**Lattice parameter a, effective hole mass and band gap of crystals of space group Imm2 that contain phosphorus from calculation**

The lattice parameter a, effective hole mass and band gap in this table belong to 9 crystals of space group Imm2 that contain phosphorus and result from calculations with r2SCAN in GPAW 26.7.0. You do not need a calculation for the mean atomic mass, since the formula already gives it.

```
crystal    a (Å)  mean atomic mass (u)  hole mass (mₑ)  band gap (eV)
B3AsP2     3.266                  28.2             0.3            1.3
Al5AsP4    3.905                  33.4             0.4            1.8
Al2BAsP2   3.684                  33.6             0.3            1.3
B3As2P     3.324                  35.5             0.2            1.3
Al3AsP2    3.923                  36.3             0.4            1.8
Al2GaAsP2  3.924                  43.4             0.3            1.8
Al3As2P    3.971                  43.6             0.3            1.8
Ga3AsP2    3.921                  57.7             0.2            1.8
AlIn2As2P  4.149                  72.9             0.2            1.1
```

As the lattice parameter a rises, the mean atomic mass tends to rise too. Al5AsP4 and B3As2P go against the tendency. The lattice parameter a of Al5AsP4 is larger (3.905 Å, compared with 3.324 Å), and still its mean atomic mass is lower: 33.4 u compared with 35.5 u. Compare Al2GaAsP2 and Ga3AsP2 as well. Of the two, Al2GaAsP2 shows the larger lattice parameter a, 3.924 Å against 3.921 Å, and still its mean atomic mass of 43.4 u is lower than the 57.7 u of Ga3AsP2. Compare Al3AsP2 with Ga3AsP2. Their lattice parameters a almost match, at 3.923 Å and 3.921 Å, while their mean atomic masses differ clearly, at 36.3 u and 57.7 u. Split the table into the 3 crystals that contain boron and the rest. The mean lattice parameter a is 3.425 Å in the first group and 3.966 Å in the second. Whether all of these crystals can be made is a question these calculations do not answer. Some exist only on paper.